Using PBE in GPAW, we calculated the maximum atomic spin moment, Fermi velocity and degree of spin polarisation near the Fermi level of 11 crystals of three elements, and the results are collected in the table below. The mean atomic mass in the table is not a calculated result, but follows directly from each formula.

```
crystal	structure	max. spin moment of an atom (μB)	mean atomic mass (u)	mean Fermi velocity (×10⁵ m/s)	degree of spin polarisation (%)
VCuS2	P-3m1	1.75	45	1.2	94
AlFe2Mo	Heusler	0.48	59	1.8	85
CoNiPd	P-6m2	1.97	75	2.2	78
CoNi2Pd	P4/mmm	1.86	71	2.9	68
FeNi2Pt	P-3m1	2.75	92	2.9	66
Mn2CoSn	F-43m	2.99	72	2.1	56
Fe2NiSi	F-43m	2.56	50	3.0	47
MnFe2Au	Pmm2	3.33	91	2.7	41
MnNiTe2	P-3m1	3.51	92	4.5	28
CrFeNi2	P4mm	2.22	56	2.8	5
Cr2BiP	P-6m2	2.70	86	3.6	4
```

A higher Fermi velocity tends to go with a lower degree of spin polarisation near the Fermi level in this table. One pair that breaks the pattern is Fe2NiSi and CrFeNi2. Although Fe2NiSi has a higher Fermi velocity (3.0 ×10⁵ m/s, compared with 2.8 ×10⁵ m/s for CrFeNi2), its degree of spin polarisation near the Fermi level is higher (47 %, compared with 5 %).

The same thing happens with CoNi2Pd and MnFe2Au, whose Fermi velocities are 2.9 ×10⁵ m/s and 2.7 ×10⁵ m/s respectively. Despite the higher Fermi velocity, CoNi2Pd ends up with a degree of spin polarisation near the Fermi level of 68 %, which is higher than the 41 % of MnFe2Au. Among the 6 crystals that contain nickel, the mean Fermi velocity comes to 3.0 ×10⁵ m/s, whereas the other crystals average 2.3 ×10⁵ m/s. Of all the crystals here, MnNiTe2 has the highest Fermi velocity, at 4.5 ×10⁵ m/s, and VCuS2 the lowest Fermi velocity, at 1.2 ×10⁵ m/s.